# Density of states near the Fermi level and Fermi velocity of crystals of space group P4/nmm

The table lists the density of states near the Fermi level and Fermi velocity of 8 crystals of space group P4/nmm, calculated with PBEsol in Quantum ESPRESSO 7.5. All structures used here had been relaxed beforehand with PBE.

```
crystal	DOS within 0.2 eV of the Fermi level (states/eV per atom)	mean Fermi velocity (×10⁵ m/s)
NiPd	1.476	2.532
TaCu	0.940	3.168
CoCu	0.867	3.469
TaRe	0.669	3.660
TaW	0.637	6.791
TaMo	0.602	7.080
TaPd	0.539	4.534
AlCu	0.372	8.874
```

A higher density of states near the Fermi level generally went together with a lower Fermi velocity. One exception was TaW: its density of states near the Fermi level was higher than that of TaPd (0.637 states/eV per atom against 0.539 states/eV per atom), yet its Fermi velocity was higher (6.791 ×10⁵ m/s against 4.534 ×10⁵ m/s). The highest Fermi velocity was found for AlCu, at 8.874 ×10⁵ m/s. The lowest Fermi velocity belonged to NiPd, at 2.532 ×10⁵ m/s.